**Calculated longitudinal speed of sound and estimated Vickers hardness of crystals of space group P-43m**

The following table gives calculated values for 7 crystals of space group P-43m. The longitudinal speed of sound and estimated Vickers hardness were computed with r2SCAN+D3(BJ), and all runs were performed with VASP.

| crystal | longitudinal speed of sound (km/s) | estimated Vickers hardness (GPa) |
|---|---|---|
| Al4Sb3As | 5.1 | 5.30 |
| Al4Sb3P | 5.4 | 5.50 |
| Al4SbAs3 | 5.7 | 6.27 |
| AlIn3N4 | 6.3 | 10.22 |
| Al4As3P | 6.5 | 7.11 |
| Ga3AlN4 | 8.1 | 17.44 |
| Al4PN3 | 9.9 | 14.50 |

The values of longitudinal speed of sound are bounded by those of Al4PN3 and Al4Sb3As, at 9.9 km/s and 5.1 km/s respectively. Where the longitudinal speed of sound is higher, the estimated Vickers hardness is usually higher too. One departure from the trend concerns Al4As3P and AlIn3N4. With a longitudinal speed of sound of 6.5 km/s, Al4As3P lies above AlIn3N4 at 6.3 km/s, but its estimated Vickers hardness, 7.11 GPa, is lower than that of AlIn3N4, 10.22 GPa.